## Computed values of electron affinity, mean nearest-neighbour distance, minimum direct gap and surface energy for films with (100) faces

The following table gives the calculated electron affinity, mean nearest-neighbour distance, minimum direct gap and surface energy of 10 films with (100) faces. The calculations were carried out with PBE in GPAW.

| crystal | crystal structure | film | electron affinity (eV) | mean nearest-neighbour distance (Å) | minimum direct gap (eV) | surface energy (J/m²) |
|---|---|---|---|---|---|---|
| NbSi2BiO8(100) | I-4m2 | 10.3 Å | 4.811 | 1.7416 | 1.7 | 0.344 |
| AlGa2As3(100) | I-4m2 | 6.1 Å | 4.777 | 2.4811 | 0.8 | 0.656 |
| PdSeS(100) | Pca2_1 | 8.8 Å | 4.575 | 2.2854 | 0.8 | 0.403 |
| GaInSbAs(100) | Pmm2 | 19.7 Å | 4.365 | 2.6341 | 0.2 | 0.374 |
| ZrHfO4(100) | Cmmm | 10.3 Å | 4.361 | 2.0347 | 2.7 | 1.077 |
| AlGaInAs3(100) | Imm2 | 8.3 Å | 3.942 | 2.5080 | 1.1 | 0.555 |
| HfNF(100) | Pmn2_1 | 5.0 Å | 3.674 | 1.9961 | 2.2 | 1.795 |
| SrTiO3(100) | I4/mcm | 11.1 Å | 3.662 | 2.0051 | 2.5 | 0.886 |
| SiO2(100) | P4_32_12 | 7.6 Å | 2.490 | 1.6381 | 5.5 | 0.520 |
| CsLiBr2(100) | P4/nmm | 15.7 Å | 1.730 | 2.8231 | 4.3 | 0.142 |

Of all entries, the minimum direct gap of SiO2(100) is the largest, with 5.5 eV. The minimum direct gap of GaInSbAs(100) is the smallest, with 0.2 eV. A tendency is seen for the minimum direct gap to decrease as the electron affinity increases: crystals with a larger electron affinity mostly show a smaller minimum direct gap. Comparison of NbSi2BiO8(100) with GaInSbAs(100) shows a departure from this pattern. The electron affinity of NbSi2BiO8(100) is larger (4.811 eV compared with 4.365 eV), whereas its minimum direct gap is larger (1.7 eV compared with 0.2 eV). The crystals GaInSbAs(100) and ZrHfO4(100) have nearly the same electron affinity (4.365 eV and 4.361 eV), yet their minimum direct gaps differ clearly (0.2 eV and 2.7 eV). Of the crystals listed, 3 contain arsenic. Their mean minimum direct gap is 0.7 eV, against 2.8 eV for the others.